The table lists the maximum gap near the Fermi level and maximum atomic spin moment of 19 nitrogen-doped crystals, calculated with HSE06@PBE in GPAW. Prior to these calculations, all structures were relaxed with r2SCAN.

| crystal | crystal structure | defect | max. gap near the Fermi level (eV) | max. spin moment of an atom (μB) |
|---|---|---|---|---|
| Ga3InO6 | Cm | N-doped, cell of 30 atoms | 3.3 | 0.3 |
| LiAsO3 | R-3 | N-doped, cell of 40 atoms | 3.2 | 0.3 |
| In2Ge2O7 | C2/m | N-doped, cell of 33 atoms | 3.0 | 0.3 |
| SiGe3O8 | Cmmm | N-doped, cell of 24 atoms | 2.9 | 0.3 |
| Al2Ga2GeO8 | C2/m | N-doped, cell of 26 atoms | 3.3 | 0.3 |
| Ge3SnO8 | Cmmm | N-doped, cell of 24 atoms | 2.7 | 0.3 |
| SiO2 | P3_221 | N-doped, cell of 27 atoms | 3.8 | 0.3 |
| SnS2 | Fd-3m | N-doped, cell of 24 atoms | 1.7 | 0.3 |
| CaCO3 | R-3c | N-doped, cell of 40 atoms | 3.5 | 0.3 |
| HfGeO4 | I4_1/a | N-doped, cell of 24 atoms | 2.8 | 0.3 |
| Na2PHO4 | P2_1 | N-doped, cell of 32 atoms | 2.8 | 0.3 |
| YPO4 | I4_1/amd | N-doped, cell of 36 atoms | 4.4 | 0.3 |
| Rb2MoO4 | C2/m | N-doped, cell of 28 atoms | 2.9 | 0.3 |
| YClO | P4/nmm | N-doped, cell of 24 atoms | 3.6 | 0.3 |
| Rb3NbO8 | I-42m | N-doped, cell of 24 atoms | 3.2 | 0.2 |
| Y2TaNbO8 | C2 | N-doped, cell of 24 atoms | 2.9 | 0.2 |
| CsO | Immm | N-doped, cell of 32 atoms | 2.0 | 0.2 |
| ZrO2 | P4_2/nmc | N-doped, cell of 24 atoms | 3.0 | 0.2 |
| HfO2 | P4_2/nmc | N-doped, cell of 24 atoms | 3.4 | 0.2 |

In this table, the maximum gap near the Fermi level does not follow the maximum atomic spin moment in any clear way. A mean maximum gap near the Fermi level of 3.6 eV is obtained for the 3 crystals that contain yttrium, compared with 3.0 eV for the others.